The table below lists the density and volume per atom of 14 crystals of space group P6_3/mmc, as I calculated them with PBE in VASP. The mean atomic mass is listed for reference and follows from the formula alone.

| crystal | density (g/cm³) | volume per atom (Å³) | mean atomic mass (u) |
|---|---|---|---|
| N | 0.84 | 27.6 | 14 |
| VBe3 | 3.46 | 9.3 | 19 |
| AlO | 3.38 | 10.6 | 21 |
| Si3Ge | 3.75 | 17.4 | 39 |
| ZnCuO | 4.31 | 18.6 | 48 |
| Li3Os | 6.60 | 13.3 | 53 |
| Ba3Al5 | 3.84 | 29.6 | 68 |
| InCu2 | 8.58 | 15.6 | 81 |
| Sn3C | 6.30 | 24.2 | 92 |
| Cd2Se3 | 4.74 | 32.4 | 92 |
| TiTe2 | 6.97 | 24.1 | 101 |
| PbS | 6.03 | 33.0 | 120 |
| Ba3Hf | 5.49 | 44.7 | 148 |
| CsHf2Os | 8.33 | 33.9 | 170 |

The volume per atom tends to grow with the mean atomic mass, with some exceptions. One deviation concerns Li3Os and N: with 53 u against 14 u, Li3Os has the higher mean atomic mass, yet its volume per atom, 13.3 Å³, is smaller than the 27.6 Å³ of N. TiTe2 and Ba3Al5 also go against the tendency: TiTe2 has the higher mean atomic mass (101 u against 68 u), yet its volume per atom is smaller than that of Ba3Al5 (24.1 Å³ against 29.6 Å³).